Table of shear modulus, volume per atom and longitudinal speed of sound for crystals that contain molybdenum

The table below holds shear modulus, volume per atom and longitudinal speed of sound for 9 crystals that contain molybdenum. All values were calculated with PBEsol using the unnamed code.

| crystal | structure | shear modulus (GPa) | volume per atom (Å³) | longitudinal speed of sound (km/s) |
|---|---|---|---|---|
| TiMoN2 | P6_3/mmc | 223.3 | 9.619 | 9.2 |
| AlMoN2 | P3m1 | 78.4 | 11.045 | 7.6 |
| Ta2WMoC4 | Pmm2 | 197.6 | 10.750 | 6.8 |
| CuMo | P4/mmm | 63.9 | 13.341 | 5.6 |
| W5Mo3 | R32 | 127.0 | 15.811 | 5.4 |
| NbCu6Mo | P4/mmm | 58.4 | 12.670 | 5.4 |
| Pt2WMo | P4/mmm | 161.0 | 15.009 | 5.3 |
| TaW12Mo | P-1 | 148.7 | 15.771 | 5.2 |
| TaRhWMo | F-43m | 82.8 | 15.526 | 5.1 |

Crystals with a larger volume per atom mostly have a lower longitudinal speed of sound. Exception: W5Mo3 has the larger volume per atom (15.811 Å³ vs 15.526 Å³ for TaRhWMo), but its longitudinal speed of sound is higher (5.4 km/s vs 5.1 km/s).